Maximum atomic spin moment, defect formation energy and maximum gap near the Fermi level of point defects in crystals that contain niobium

The maximum atomic spin moment, defect formation energy and maximum gap near the Fermi level given here for 12 point defects in crystals that contain niobium are results of PBEsol calculations run in SIESTA 5.4.2.

| crystal | crystal structure | defect | max. spin moment of an atom (μB) | defect formation energy (eV) | max. gap near the Fermi level (eV) |
|---|---|---|---|---|---|
| Ta3NbO10 | Amm2 | Ta vacancy (site 3 of 3), cell of 27 atoms | 1.28 | 18.31 | 1.26 |
| NaLiTaNbO6 | R3 | Ta vacancy, cell of 39 atoms | 1.00 | 17.26 | 2.74 |
| Li2TaNbO6 | R3 | Li-on-Ta antisite, cell of 40 atoms | 0.95 | 12.95 | 2.63 |
| LiNbO3 | R-3 | Nb vacancy, cell of 39 atoms | 0.93 | 16.51 | 2.54 |
| Li2NbBiO6 | R3 | Bi vacancy, cell of 39 atoms | 0.78 | 7.73 | 0.82 |
| NaLiNb2O6 | R3 | Li-on-Nb antisite (site 1 of 2), cell of 40 atoms | 0.75 | 11.97 | 2.02 |
| YNbO4 | P2/c | Y vacancy, cell of 23 atoms | 0.54 | 14.90 | 2.59 |
| Ba2LaNbO6 | I4/m | La vacancy, cell of 39 atoms | 0.53 | 11.80 | 2.76 |
| Y2TaNbO8 | P2 | Ta-on-Y antisite (site 2 of 2), cell of 24 atoms | 0.49 | 5.41 | 3.05 |
| ScNbO4 | P2/c | Sc interstitial, cell of 25 atoms | 0.38 | -0.21 | 2.31 |
| LaNbO4 | I4_1/a | Nb interstitial, cell of 25 atoms | 0.37 | 2.31 | 2.35 |
| KNbO3 | Amm2 | Nb vacancy, −1% biaxial strain in the (100) plane, cell of 29 atoms | 0.33 | 13.33 | 1.52 |

The largest maximum atomic spin moment in the table belongs to the Ta vacancy in Ta3NbO10, at 1.28 μB, and the smallest to the Nb vacancy in KNbO3, at 0.33 μB. The defect formation energy and the maximum atomic spin moment tend to rise together across the table. The tendency does not hold for the Nb vacancy in KNbO3 and the Bi vacancy in Li2NbBiO6. Although the Nb vacancy in KNbO3 has a higher defect formation energy, 13.33 eV against 7.73 eV, its maximum atomic spin moment of 0.33 μB is smaller than the 0.78 μB of the Bi vacancy in Li2NbBiO6. The tendency likewise fails for the Y vacancy in YNbO4 and the Li-on-Ta antisite in Li2TaNbO6. With 14.90 eV, the Y vacancy in YNbO4 exceeds the Li-on-Ta antisite in Li2TaNbO6 (12.95 eV) in defect formation energy, yet the maximum atomic spin moment of the Y vacancy in YNbO4 (0.54 μB) is smaller than that of the Li-on-Ta antisite in Li2TaNbO6 (0.95 μB). Averaged over the 4 crystals that contain tantalum, the maximum atomic spin moment is 0.93 μB. The remaining crystals average 0.58 μB. The defects considered here are neutral. Defect energies are given for exchange of atoms with the pure elements.